Calculated maximum atomic spin moments of crystals of space group P31m

The table lists the maximum atomic spin moments of 16 crystals of space group P31m, calculated with r2SCAN in VASP. Structural relaxation had been carried out separately, with PBE+U. The mean atomic mass is not a result of the calculations but follows from the formula. Such calculations leave open whether each crystal here can actually be made, and a few are known only on paper.

| crystal | max. spin moment of an atom (μB) | mean atomic mass (u) |
|---|---|---|
| V5Tl3O14 | 0.0 | 49.63 |
| Na3V5O14 | 0.0 | 24.89 |
| Rb3V3B2O12 | 0.0 | 31.14 |
| Na3V3B2O12 | 0.0 | 21.77 |
| V5In3O14 | 0.0 | 37.42 |
| V5Hg3O14 | 0.4 | 49.11 |
| K3V3C2O12 | 0.8 | 24.31 |
| Sr5MgV3O12 | 1.0 | 38.44 |
| Sr5NiSn3O12 | 1.5 | 49.76 |
| V3Mn2Tl3O14 | 1.6 | 49.99 |
| K3Nb3Ni2O12 | 1.7 | 35.27 |
| Cs3Cr5O9 | 3.1 | 47.22 |
| Rb3Cr5O9 | 3.1 | 38.85 |
| Cr5Fe3O14 | 3.7 | 29.61 |
| Mn5Sb3O14 | 3.8 | 39.27 |
| V2Mn3In3O14 | 3.9 | 37.96 |

For the 3 crystals that contain chromium, the maximum atomic spin moment averages 3.3 μB. The remaining crystals average 1.1 μB. No clear relation between maximum atomic spin moment and mean atomic mass emerges from the table.